**Computed density of states near the Fermi level and volume per atom of crystals that contain molybdenum**

Each row is one of 10 crystals that contain molybdenum, and the columns give the density of states near the Fermi level and volume per atom. The numbers are calculated, using PBEsol as implemented in GPAW.

```
crystal     structure  DOS within 0.2 eV of the Fermi level (states/eV per atom)  volume per atom (Å³)
Ni2CuMo       Heusler                                                       1.05                 11.89
HfTaMoC3         P3m1                                                       0.40                 11.06
Ta3MoN4         P-6m2                                                       0.37                 10.46
AgMo          WC type                                                       0.73                 15.85
WMoB8            C2/m                                                       0.09                  8.42
ZrMoCN          P-3m1                                                       0.58                 11.30
TiMoSi2Ge2         C2                                                       0.46                 14.36
TiMoGe4        P4/mmm                                                       0.38                 15.20
NbMo3          P4/mmm                                                       0.50                 15.77
TaWMo2C4         P3m1                                                       0.34                 10.45
```

In general, a larger volume per atom comes with a higher density of states near the Fermi level in this table, with some exceptions. TiMoGe4 and ZrMoCN go against the trend. TiMoGe4 has the larger volume per atom of the two (15.20 Å³ versus 11.30 Å³), but its density of states near the Fermi level of 0.38 states/eV per atom is lower than the 0.58 states/eV per atom we get for ZrMoCN. If we split the table, the 3 crystals that contain tantalum average 10.66 Å³ in volume per atom, and the others average 13.26 Å³. The volume per atom is largest for AgMo (15.85 Å³) and smallest for WMoB8 (8.42 Å³). It is worth remembering that some of these crystals exist only on paper, and calculations of this kind do not show which of them can be made.